**Bulk modulus, shear modulus and elastic constant C13 for crystals that contain niobium**

Given below: bulk modulus, shear modulus and elastic constant C13 of 7 crystals that contain niobium. All values were calculated with PBE+D3(BJ), using VASP 6.6.1.

```
crystal,structure,bulk modulus (GPa),shear modulus (GPa),C13 (GPa)
NbSbN2Cl2,R3m,45,17,29
NbSeS,P6_3mc,53,23,10
NbTeSe,P6_3mc,46,23,9
NbS2,P6_3/mmc,57,23,12
NbSnSe2S2,P3m1,40,25,12
NbWTeSe3,P3m1,49,26,15
NbSeS,R3m,55,33,10
```

Bulk modulus and shear modulus appear unrelated in these data. For the 4 crystals that contain sulfur, the shear modulus averages 26 GPa. For the remaining crystals it averages 22 GPa. NbSeS (R3m) has the highest shear modulus in the table, 33 GPa, and NbSbN2Cl2 the lowest, 17 GPa.

Some of these crystals exist only on paper, and calculations of this kind do not show which of them can be made.